Using VASP and the LDA method, we computed the work function, mean nearest-neighbour distance and density of states near the Fermi level for 7 single layers, and the table gathers them in one place.

| crystal | work function (eV) | mean nearest-neighbour distance (Å) | DOS within 0.2 eV of the Fermi level (states/eV per atom) |
|---|---|---|---|
| TiTaTe2S2 | 4.899 | 2.52 | 0.600 |
| VTe2 | 5.232 | 2.66 | 0.872 |
| VSe2 | 5.269 | 2.44 | 0.746 |
| VS2 | 5.652 | 2.31 | 0.770 |
| Al2TeI2 | 4.031 | 2.87 | 0.351 |
| RuO2 | 6.408 | 1.97 | 0.974 |
| HfSnSe4 | 5.989 | 2.65 | 0.195 |

Crystals with a larger work function tend to have a smaller mean nearest-neighbour distance. One exception is HfSnSe4. Its work function of 5.989 eV is larger than the 5.269 eV of VSe2, but its mean nearest-neighbour distance, at 2.65 Å, is larger than that of VSe2, at 2.44 Å.

Of all the crystals in the table, RuO2 has the largest work function, at 6.408 eV, and Al2TeI2 has the smallest, at 4.031 eV. The 3 crystals that contain tellurium have a mean work function of 4.721 eV, while the rest average 5.830 eV.